Here are the shear modulus, bulk modulus and volume per atom of 9 crystals of three elements, as obtained from GAM calculations with VASP.

<table>
<tr><th>crystal</th><th>shear modulus (GPa)</th><th>bulk modulus (GPa)</th><th>volume per atom (Å³)</th></tr>
<tr><td>NiPt2Sn (P4/mmm)</td><td>88.51</td><td>166.93</td><td>15.6</td></tr>
<tr><td>SrCa2S3 (P-3m1)</td><td>36.06</td><td>52.37</td><td>25.2</td></tr>
<tr><td>SrB2C2 (I4/mcm)</td><td>92.35</td><td>129.02</td><td>12.0</td></tr>
<tr><td>NbAl3Ni2 (P4/mmm)</td><td>93.19</td><td>155.77</td><td>13.5</td></tr>
<tr><td>SrRhAs (P6_3/mmc)</td><td>23.69</td><td>61.09</td><td>24.2</td></tr>
<tr><td>IrGeP (Pmn2_1)</td><td>110.99</td><td>148.14</td><td>16.0</td></tr>
<tr><td>Mg4Se3S (P-43m)</td><td>19.59</td><td>44.49</td><td>26.3</td></tr>
<tr><td>Be3CuS4 (P-43m)</td><td>27.51</td><td>81.10</td><td>15.8</td></tr>
<tr><td>SrIrAs (P6_3/mmc)</td><td>29.10</td><td>70.70</td><td>24.2</td></tr>
</table>

There is a tendency for the volume per atom to be smaller where the bulk modulus is higher. NiPt2Sn and SrB2C2 go against this: the bulk modulus of NiPt2Sn is higher (166.93 GPa against 129.02 GPa), yet its volume per atom is larger (15.6 Å³ against 12.0 Å³). Of these crystals, 3 contain sulfur. Their mean volume per atom is 22.4 Å³, while the others have a mean of 17.6 Å³.